## Crystals that contain palladium and their formation energy, mean nearest-neighbour distance and Fermi velocity

Here we collect the formation energy, mean nearest-neighbour distance and Fermi velocity of 9 crystals that contain palladium. The values come from calculations with PBE, run in VASP 6.6.1. The column for mean atomic mass does not come from the calculations. It is taken from the formula.

| crystal | structure | formation energy (eV/atom) | mean nearest-neighbour distance (Å) | mean atomic mass (u) | mean Fermi velocity (×10⁵ m/s) |
|---|---|---|---|---|---|
| PdBi | CsCl type | −0.2319 | 3.042 | 157.7 | 9.93 |
| YCdPd | half-Heusler | −0.5605 | 2.891 | 102.6 | 5.19 |
| AuPd | P4/nmm | −0.0493 | 2.823 | 151.7 | 3.90 |
| MgTiPd2 | P4/mmm | −0.6213 | 2.736 | 71.3 | 3.14 |
| Mg2PdPt | C2/m | −0.5545 | 2.722 | 87.5 | 7.25 |
| NiPdTeSe | P3m1 | −0.2445 | 2.616 | 92.9 | 4.28 |
| TiFe2Pd | P4mm | −0.2326 | 2.565 | 66.5 | 2.47 |
| Ni2Pd | I4/mmm | 0.0328 | 2.516 | 74.6 | 2.52 |
| Ni3Pd | P-6m2 | 0.0950 | 2.503 | 70.6 | 1.87 |

- Crystals with a larger mean nearest-neighbour distance mostly have a higher mean atomic mass as well.
- MgTiPd2 and NiPdTeSe break the pattern. The mean nearest-neighbour distance is 2.736 Å for MgTiPd2 and 2.616 Å for NiPdTeSe. The mean atomic mass is 71.3 u for MgTiPd2 and 92.9 u for NiPdTeSe, so that of MgTiPd2 is lower.
- PdBi has the largest mean nearest-neighbour distance in the table, 3.042 Å. Ni3Pd has the smallest, 2.503 Å.